Volume per atom, Young's modulus, Debye temperature and elastic constant C33 in a set of crystals of space group I4_1/amd

Below are volume per atom, Young's modulus, Debye temperature and elastic constant C33 for 15 crystals of space group I4_1/amd. They come from calculations with PET-OMat-S, carried out in UPET.

```
crystal	volume per atom (Å³)	Young's modulus (GPa)	elastic Debye temperature (K)	C33 (GPa)
ScCd2	22.01	50.48	198.05	62
SrAg2S2	24.49	40.99	202.56	103
Si2Sn	25.08	97.69	360.19	100
HfNiN2	10.56	169.95	377.13	145
HfCdN2	12.91	214.18	402.74	186
HfCuN2	11.57	201.43	414.63	156
Co3Ni2Pt	11.71	237.28	415.26	247
HfZnN2	11.60	231.15	445.76	158
TiSiS4	19.69	103.59	460.91	228
Si2Ge	21.38	134.29	484.23	131
WB	10.50	441.95	507.31	534
ZrHfN2	11.89	337.73	519.33	502
TaVC2	10.27	449.21	634.49	597
MoB	10.38	419.51	669.31	482
TiB	10.62	387.13	895.40	385
```

Crystals with a higher elastic constant C33 tend to have a higher Debye temperature as well, though not in every case. Compare HfCdN2 and Si2Ge: elastic constant C33 186 GPa and 131 GPa, Debye temperature 402.74 K and 484.23 K. Here the crystal with the higher elastic constant C33 has the lower Debye temperature, against the trend.